**Calculated maximum shift of a host atom and outward shift of the neighbours for point defects in crystals that contain silicon**

Here are the maximum shift of a host atom and outward shift of the neighbours for 14 point defects in crystals that contain silicon. All values were calculated with PBE, using Quantum ESPRESSO 7.5.

| crystal | crystal structure | defect | max. shift of a host atom (Å) | mean outward shift of neighbours (Å) |
|---|---|---|---|---|
| Si5Ge2 | R3m | Ge-on-Si antisite (site 2 of 10), cell of 42 atoms | 0.04 | 0.04 |
| W3Si5Ge | Cm | Si vacancy (site 1 of 5), cell of 26 atoms | 0.13 | -0.03 |
| SiSn | Imm2 | Si vacancy, cell of 31 atoms | 0.36 | -0.28 |
| W2MoSi6 | C222 | Si vacancy (next to 3 Mo, 5 Si and 2 W), cell of 35 atoms | 0.18 | -0.06 |
| Si6Ge9Sn | P3m1 | Ge vacancy (site 8 of 9), cell of 47 atoms | 0.67 | -0.42 |
| SiSn3O8 | Cmmm | O vacancy (next to 3 Sn), cell of 23 atoms | 0.17 | -0.10 |
| BaAlCdSi2 | P3m1 | Si vacancy (next to 1 Al and 3 Cd), cell of 29 atoms | 0.22 | -0.13 |
| SrAuSi3 | I4mm | Si-on-Au antisite, cell of 25 atoms | 0.05 | -0.01 |
| TiSiC2 | P6_3mc | C vacancy (next to 3 Si and 1 Ti), cell of 31 atoms | 0.29 | -0.04 |
| W3MoSi8 | Pmmm | W vacancy (site 2 of 2), cell of 23 atoms | 0.07 | -0.06 |
| Si3Ge5Sn2 | Cm | Si vacancy (site 2 of 3), cell of 29 atoms | 1.99 | -0.53 |
| SiGeO4 | Cmmm | Si vacancy, cell of 23 atoms | 0.20 | 0.13 |
| Si3GeO8 | Cmmm | O vacancy (site 3 of 3), cell of 23 atoms | 0.69 | -0.17 |
| Si2GeSn3 | P3m1 | Sn vacancy (next to 3 Ge and 1 Sn), cell of 23 atoms | 0.41 | -0.22 |

There is a general tendency for the maximum shift of a host atom to fall as the outward shift of the neighbours rises, though not in every case. Compare the Si vacancy in SiGeO4 and the W vacancy in W3MoSi8: the outward shift of the neighbours is larger for the Si vacancy in SiGeO4 (0.13 Å, against -0.06 Å), but the maximum shift of a host atom is larger (0.20 Å, against 0.07 Å). Of all the crystals here, the Si vacancy in Si3Ge5Sn2 has the largest maximum shift of a host atom (1.99 Å), while the Ge-on-Si antisite in Si5Ge2 has the smallest (0.04 Å).